Comparing mean nearest-neighbour distance and maximum atomic spin moment across films with (11-20) faces

We use the unnamed code with PBEsol to calculate the mean nearest-neighbour distance and maximum atomic spin moment of 9 films with (11-20) faces. The table shows the results.

| crystal | crystal structure | film | mean nearest-neighbour distance (Å) | max. spin moment of an atom (μB) |
|---|---|---|---|---|
| Mn2ZnO6(11-20) | P-31m | 9.6 Å | 1.7880 | 2.17 |
| MgZnCuO3(11-20) | P3m1 | 8.0 Å | 1.8940 | 0.54 |
| FeCo2Ni4(11-20) | R-3m | 4.9 Å | 2.3660 | 2.92 |
| NaCrS2(11-20) | R-3m | 5.3 Å | 2.3860 | 2.63 |
| Co3Ni3Pd2Pt(11-20) | – | 8 Å, Pt at the surface | 2.4042 | 2.01 |
| CoCu3(11-20) | R-3m | 6.2 Å | 2.4052 | 1.78 |
| CoPd(11-20) | WC type | 6.6 Å | 2.4211 | 1.99 |
| CoCu2Ag(11-20) | P3m1 | 6.5 Å | 2.4390 | 1.77 |
| EuZn2P2(11-20) | P-3m1 | 4.0 Å | 2.4489 | 6.74 |

At 2.4489 Å, the mean nearest-neighbour distance of EuZn2P2(11-20) is the largest mean nearest-neighbour distance in the table. The smallest mean nearest-neighbour distance belongs to Mn2ZnO6(11-20), with 1.7880 Å. Sorting the crystals by mean nearest-neighbour distance does not bring the maximum atomic spin moment into any clear order.